### Calculated maximum atomic spin moment and Young's modulus of crystals of two elements

Listed here are 9 crystals of two elements with their maximum atomic spin moment and Young's modulus. The values come from calculations with PBEsol, run in GPAW.

| crystal | structure | max. spin moment of an atom (μB) | Young's modulus (GPa) |
|---|---|---|---|
| SrCo2 | cubic Laves | 1.435 | 51 |
| MnF2 | rutile | 4.416 | 74 |
| ZrV | CsCl type | 1.340 | 81 |
| MnO | rock salt | 4.045 | 95 |
| MgRu2 | cubic Laves | 0.421 | 101 |
| FeW | CsCl type | 1.700 | 174 |
| Fe3Si | Cu3Au type | 2.031 | 190 |
| CoNi3 | Cu3Au type | 1.696 | 290 |
| FeRu3 | Cu3Au type | 1.333 | 453 |

FeRu3 shows the highest Young's modulus in the table (453 GPa), while SrCo2 shows the lowest (51 GPa). The maximum atomic spin moment gives little guide to the Young's modulus here.